## Calculated substitution energy and maximum gap near the Fermi level for point defects in crystals that contain oxygen

Calculations with HSE06 in VASP gave substitution energy and maximum gap near the Fermi level for 10 point defects in crystals that contain oxygen, as tabulated below.

```
crystal	crystal structure	defect	substitution energy (eV)	max. gap near the Fermi level (eV)
NbBr2O	–	Sb-doped, sheet, cell of 32 atoms	4.6	1.223
In2O3	R-3c	Au-doped, cell of 30 atoms	5.9	1.588
BaTiO3	R3m	Ge-doped, cell of 35 atoms	9.7	1.776
AlCuO2	P6_3/mmc	As-doped, cell of 32 atoms	7.7	2.479
ScVO4	I4_1/amd	Se-doped, cell of 36 atoms	4.9	2.907
GeO2	P4_12_12	Se-doped, cell of 24 atoms	2.8	3.670
Ba2LaTaO6	R-3	Se-doped, cell of 30 atoms	3.4	3.712
Li3PO4	Pmn2_1	N-doped, cell of 32 atoms	5.6	4.000
BaGeB2O6	R-3	S-doped, cell of 40 atoms	4.1	5.019
SiO2	rutile	Pb-doped, cell of 48 atoms	9.3	5.543
```

At the top of the maximum gap near the Fermi level range is Pb-doped SiO2 with 5.543 eV. At the bottom is Sb-doped NbBr2O with 1.223 eV. No clear link between maximum gap near the Fermi level and substitution energy appears in these data. Defect energies are given for neutral defects, with atoms exchanged with the pure elements.